## Antimony vacancies: maximum shift of a host atom, maximum gap near the Fermi level and outward shift of the neighbours

The table lists the maximum shift of a host atom, maximum gap near the Fermi level and outward shift of the neighbours of 9 antimony vacancies, calculated with r2SCAN in VASP.

| crystal | crystal structure | defect | max. shift of a host atom (Å) | max. gap near the Fermi level (eV) | mean outward shift of neighbours (Å) |
|---|---|---|---|---|---|
| In2SbAs | P-4m2 | Sb vacancy, cell of 31 atoms | 0.7 | 0.269 | -0.47 |
| AlGa2Sb3 | Imm2 | Sb vacancy (next to 2 Al and 2 Ga), cell of 29 atoms | 0.7 | 0.370 | -0.35 |
| Al4Sb3As | I-42m | Sb vacancy (site 2 of 2), cell of 31 atoms | 0.4 | 0.264 | -0.27 |
| Al3Sb2P | Imm2 | Sb vacancy, cell of 29 atoms | 0.7 | 0.759 | -0.23 |
| InAlSb2 | P-4m2 | Sb vacancy, cell of 31 atoms | 0.7 | 0.552 | -0.14 |
| Ge3Sb2Te3Se3 | Cm | Sb vacancy (6-fold site), cell of 32 atoms | 0.4 | 0.365 | 0.06 |
| SnBiSbS4 | – | Sb vacancy, sheet, cell of 27 atoms | 0.4 | 0.517 | 0.24 |
| Sb2S3 | – | Sb vacancy (3-fold site), sheet, cell of 29 atoms | 1.2 | 0.955 | 0.36 |
| BSbO4 | I-4 | Sb vacancy, cell of 23 atoms | 0.8 | 1.098 | 0.44 |

In most cases, a crystal with a larger maximum gap near the Fermi level also has a larger maximum shift of a host atom. Against this tendency, the Sb vacancy in SnBiSbS4 has a larger maximum gap near the Fermi level than the Sb vacancy in In2SbAs (0.517 eV against 0.269 eV) and still a smaller maximum shift of a host atom (0.4 Å against 0.7 Å). The Sb vacancy in BSbO4 has the largest maximum gap near the Fermi level in the table, 1.098 eV, and the Sb vacancy in Al4Sb3As the smallest, 0.264 eV.